## A table of elastic constant C13 and transverse speed of sound for crystals that contain gallium

Below are 16 crystals that contain gallium. For each one the table gives the elastic constant C13 and transverse speed of sound, as calculated with SevenNet-l3i5 in SevenNet.

| crystal | C13 (GPa) | transverse speed of sound (km/s) |
|---|---|---|
| YGa2InO6 (R3) | 105.6 | 3.15 |
| Mg2GaNi3 (R-3m) | 82.9 | 2.72 |
| GaInSb2 (R-3m) | 44.2 | 1.41 |
| YGaO3 (P6_3/mmc) | 141.4 | 3.51 |
| Al2Ga5BiO12 (R3) | 93.2 | 3.32 |
| LiGa2CuSe4 (I-4) | 36.4 | 2.01 |
| ScGaInN3 (P3m1) | 113.5 | 2.77 |
| Zn3Ga2O6 (R3m) | 101.8 | 2.82 |
| Sc2GaN3 (I4/mmm) | 144.6 | 4.87 |
| AlGaIn2Se6 (P-6m2) | 33.7 | 1.72 |
| MgGa3InCdO8 (R3m) | 99.4 | 3.09 |
| GaWN2 (P6_3/mmc) | 378.9 | 2.32 |
| YGaPt2 (P6_3/mmc) | 89.4 | 1.56 |
| Na3Ga2Tl3N6 (P-6) | 26.5 | 1.90 |
| ScAlGaInSe6 (R3) | 41.0 | 1.85 |
| AlGaIn2Se6 (R3) | 39.6 | 1.50 |

- At the top end of the transverse speed of sound range sits Sc2GaN3 with 4.87 km/s, and at the bottom end sits GaInSb2 with 1.41 km/s.
- There is a general tendency for the elastic constant C13 to be higher in crystals whose transverse speed of sound is higher.
- Exceptions exist. Take Al2Ga5BiO12: its transverse speed of sound, 3.32 km/s, is higher than that of GaWN2, 2.32 km/s. Yet its elastic constant C13, 93.2 GPa, is lower than that of GaWN2, 378.9 GPa.
- A mean transverse speed of sound of 1.77 km/s applies to the 4 crystals that contain selenium, against 2.79 km/s for all other entries.